Table of minimum optical phonon frequency and volume per atom for crystals of four elements

We calculated minimum optical phonon frequency and volume per atom for 10 crystals of four elements. The method was SevenNet-0. The program was SevenNet. The results are listed below.

| crystal | structure | min. optical phonon at Γ (cm⁻¹) | volume per atom (Å³) |
|---|---|---|---|
| Li2ScVO4 | P2/m | -35 | 9.954 |
| ZrHf2Nb2N5 | Immm | -160 | 11.653 |
| Li2TaNbO6 | C2 | 27 | 12.469 |
| ScInCu2O4 | P312 | 34 | 13.676 |
| MgCuNF | P3m1 | -125 | 13.738 |
| Sr2NbSnO6 | I4/m | -74 | 13.833 |
| BaY2CuO5 | Immm | -58 | 14.069 |
| Al2Co2NiAg | P-4m2 | -99 | 15.850 |
| Cs2ScTa2O8 | P4/mmm | -257 | 17.593 |
| CsNaBeF4 | P6_3 | 44 | 18.657 |

The minimum optical phonon frequency ranges from -257 cm⁻¹ for Cs2ScTa2O8 to 44 cm⁻¹ for CsNaBeF4. The volume per atom does not follow the minimum optical phonon frequency in any clear way here. A negative value in the phonon table stands for an imaginary frequency. An imaginary frequency means the structure is not stable in this form. Whether all of these crystals can be made is not shown by these calculations. Some have never been made.